This table lists the Young's modulus, density and band gap of 6 crystals that contain selenium, calculated with vdW-DF-cx in SIESTA.

```
crystal,structure,Young's modulus (GPa),density (g/cm³),band gap (eV)
MgSe,zinc blende,41.4,3.167,2.698
SnSeS,P3m1,53.7,5.123,0.630
SnSeS,P2/m,57.3,5.251,0.503
HfSeS,P2/m,67.0,6.982,0.378
PtSeS,P3m1,89.2,8.811,0.000
PbSe,NiAs type,63.0,7.998,0.000
```

In most cases, the crystals with a higher Young's modulus also show a higher density. HfSeS doesn't follow this tendency: its Young's modulus is higher than that of PbSe (67.0 GPa against 63.0 GPa), yet its density is lower (6.982 g/cm³ against 7.998 g/cm³).